Let's look at 17 crystals that contain zinc. We use the unnamed code with PBEsol to calculate their minimum optical phonon frequency, band gap and elastic constant C44, and the table sums them up.

```
crystal                min. optical phonon at Γ (cm⁻¹)  band gap (eV)  C44 (GPa)
NbZn2 (cubic Laves)                                102          0.000       93.2
ZnGaAu (half-Heusler)                              143          0.000       15.8
Zn2Ge (antifluorite)                               128          0.000       20.0
Zn4CdSe2S3 (R3m)                                    34          1.258       22.7
Zn3Be2SeS4 (R3m)                                    47          2.057       34.1
ZrZnO3 (R-3)                                       122          3.955       27.5
Zn2TeSe (R3m)                                       46          0.510       22.6
ZnCd3Te4 (P3m1)                                     24          0.663       12.7
ZnWN2 (P6_3/mmc)                                    50          0.243       58.3
Zr6ZnSb2 (P-62m)                                    98          0.000       76.3
Mg2ZnCdO4 (P3m1)                                    54          0.947       30.3
ZnNiPd2 (P4/mmm)                                    46          0.000      113.2
LaZnSi (P6_3/mmc)                                  102          0.000       63.8
Y3Zn2Ag (P4/mmm)                                    76          0.000       41.3
ZnHgS2 (P3m1)                                       20          0.246       19.9
HfZnCu2Se4 (I-4)                                    48          1.014       18.5
ZnSiO3 (R-3)                                       141          3.901       26.1
```

Of all these crystals, ZnHgS2 shows the lowest minimum optical phonon frequency at 20 cm⁻¹, while ZnGaAu reaches 143 cm⁻¹, the highest minimum optical phonon frequency here. Minimum optical phonon frequency goes up and down with no clear relation to band gap in these crystals. Averaging the minimum optical phonon frequency over the 3 crystals that contain sulfur gives 34 cm⁻¹. Over the remaining crystals it gives 84 cm⁻¹.

These calculations do not tell us whether all of these crystals can be made, and some of them exist only on paper.